The following table holds results for 6 crystals of the 2H-MoS2 type, namely their c/a ratio, lattice parameter a and band gap. These were computed with PBE+D3(BJ) in the unnamed plane-wave code. Unlike the other columns, the mean atomic mass needs no calculation, since it is fixed by the formula alone.

| crystal | mean atomic mass (u) | c/a | a (Å) | band gap (eV) |
|---|---|---|---|---|
| SiS2 | 30.74 | 3.67 | 3.210 | 0.0 |
| GeS2 | 45.58 | 3.10 | 3.427 | 0.0 |
| SnS2 | 60.94 | 3.31 | 3.589 | 0.0 |
| SnSe2 | 92.22 | 3.00 | 3.833 | 0.0 |
| WSe2 | 113.93 | 3.90 | 3.279 | 0.9 |
| HgI2 | 151.46 | 3.40 | 4.166 | 0.3 |

The largest c/a ratio in the table belongs to WSe2 (3.90), and the smallest to SnSe2 (3.00). The c/a ratio mostly follows the band gap, so that a larger band gap tends to come with a larger c/a ratio. SiS2 and HgI2 are one counterexample. The band gap of HgI2 (0.3 eV) is larger than that of SiS2 (0.0 eV), but the c/a ratio of HgI2 (3.40) is smaller than that of SiS2 (3.67). The c/a ratio does not move in a single direction along the series SiS2 3.67, GeS2 3.10, SnS2 3.31. In this series, one element moves down a group while the rest stay the same. Band gaps calculated with PBE+D3(BJ) are usually smaller than measured ones.